Calculated density and volume per atom for crystals that contain tin

This table lists the density and volume per atom of 7 crystals that contain tin. The values were calculated with LDA in the unnamed plane-wave code. The calculations did not produce the mean atomic mass. It was worked out from the formula.

| crystal | structure | density (g/cm³) | mean atomic mass (u) | volume per atom (Å³) |
|---|---|---|---|---|
| SnO2 | Pbcn | 7.18 | 50 | 11.6 |
| SnO2 | Amm2 | 7.03 | 50 | 11.9 |
| Ba3Sn | Cu3Au type | 5.80 | 133 | 38.0 |
| SnO2 | Cm | 5.75 | 50 | 14.5 |
| SnTe | zinc blende | 4.92 | 123 | 41.6 |
| SnC2 | I4/mmm | 4.72 | 48 | 16.7 |
| SnS | zinc blende | 3.92 | 75 | 31.9 |

In most cases, a higher mean atomic mass goes with a larger volume per atom. One exception can be seen when SnO2 (Pbcn) is compared with SnC2. SnO2 (Pbcn) has the higher mean atomic mass, 50 u against 48 u. But its volume per atom is smaller, 11.6 Å³ against 16.7 Å³.

The volume per atom ranges from 11.6 Å³ for SnO2 (Pbcn) to 41.6 Å³ for SnTe. The 3 crystals that contain oxygen have a mean volume per atom of 12.7 Å³. The other crystals have a mean volume per atom of 32.0 Å³.